Below are 14 films that contain silicon. Their surface energy and mean nearest-neighbour distance were computed at the PET-OMAD-S level with UPET.

```
crystal          crystal structure    film  surface energy (J/m²)  mean nearest-neighbour distance (Å)
MoSi2(001)                  I4/mmm  11.7 Å                  2.385                               2.5493
SrAl2Si2(11-20)              P-3m1  12.5 Å                  0.912                               2.6103
CoNiSi4(101)                P4/mmm   9.3 Å                  1.493                               2.2800
LaCo2SiGe(100)                I4mm   8.0 Å                  1.532                               2.3707
SiGeO4(010)                     Pc  21.2 Å                  1.501                               1.6538
ScCuSi(10-10)                P-62m  21.9 Å                  1.945                               2.5348
SiGe2Pb(11-20)                 R3m   6.3 Å                  0.654                               2.5101
TiSiC2(10-10)               P6_3mc   8.4 Å                  1.960                               1.9026
BaPtSi3(100)                  I4mm  11.0 Å                  0.892                               2.6034
ZrSiS(100)                  P4/nmm  16.0 Å                  1.728                               2.5541
TiSi(100)                     Cmmm   9.0 Å                  1.667                               2.6221
NiPtSi2(100)                Pmn2_1   5.3 Å                  1.815                               2.2979
FeSi2(110)                fluorite   5.7 Å                  1.795                               2.2711
ZrTiSi4(010)                  Amm2   9.0 Å                  2.000                               2.4998
```

Does the mean nearest-neighbour distance follow the surface energy? For these crystals, no clear pattern emerges. The mean surface energy depends on the group. It is 1.229 J/m² for the 3 crystals that contain germanium. It is 1.690 J/m² for those that do not. Take ScCuSi(10-10) (surface energy 1.945 J/m²) and TiSiC2(10-10) (surface energy 1.960 J/m²). These values are close. The mean nearest-neighbour distances, 2.5348 Å and 1.9026 Å, are not.